The table below lists the minimum direct gap and lattice parameter a of 6 crystals of the CdI2 type, calculated with vdW-DF-cx in VASP. Unlike the other columns, the mean atomic mass is not a result of the calculations but is obtained from the formula of each crystal.

| crystal | mean atomic mass (u) | minimum direct gap (eV) | a (Å) |
|---|---|---|---|
| SiO2 | 20 | 6.5 | 2.691 |
| SiS2 | 31 | 2.0 | 3.278 |
| ZrS2 | 52 | 1.5 | 3.633 |
| SiSe2 | 62 | 1.1 | 3.486 |
| SnSe2 | 92 | 0.8 | 3.832 |
| HfSe2 | 112 | 1.4 | 3.711 |

A positive relation between lattice parameter a and mean atomic mass is apparent. Crystals whose lattice parameter a is larger generally have a higher mean atomic mass, though not in every case. One departure from the trend concerns ZrS2 and SiSe2. With 3.633 Å against 3.486 Å, ZrS2 has the larger lattice parameter a, but its mean atomic mass (52 u) is lower than that of SiSe2 (62 u).

Of the crystals in the table, 3 contain silicon. Their lattice parameter a averages 3.152 Å, against 3.725 Å for the others. The lattice parameter a ranges from 2.691 Å for SiO2 to 3.832 Å for SnSe2.